## Calculated densities of states near the Fermi level of crystals that contain oxygen

The densities of states near the Fermi level below were calculated for 7 crystals that contain oxygen with PBE, using Quantum ESPRESSO 7.5. The structures used here were relaxed with PBEsol in advance. The column of mean atomic mass follows directly from each formula.

| crystal | structure | DOS within 0.2 eV of the Fermi level (states/eV per atom) | mean atomic mass (u) |
|---|---|---|---|
| FeCoO2 | P4/mmm | 0.811 | 36.7 |
| NiCuO2 | P-4m2 | 0.614 | 38.6 |
| RuO2 | rutile | 0.559 | 44.4 |
| CuWO3 | cubic perovskite | 0.232 | 59.1 |
| AgO | P4_2/mmc | 0.431 | 61.9 |
| BaCuPbO4 | I4mm | 0.376 | 67.4 |
| Au4PIO4 | C2/m | 0.495 | 101.0 |

Of all entries, FeCoO2 has the highest density of states near the Fermi level (0.811 states/eV per atom) and CuWO3 the lowest (0.232 states/eV per atom). The density of states near the Fermi level is mostly lower where the mean atomic mass is higher. Against this tendency, the mean atomic mass of Au4PIO4 exceeds that of CuWO3 (101.0 u against 59.1 u), while its density of states near the Fermi level is higher: 0.495 states/eV per atom against 0.232 states/eV per atom. The 3 entries that contain copper average 0.407 states/eV per atom in density of states near the Fermi level, against 0.574 states/eV per atom for all other entries.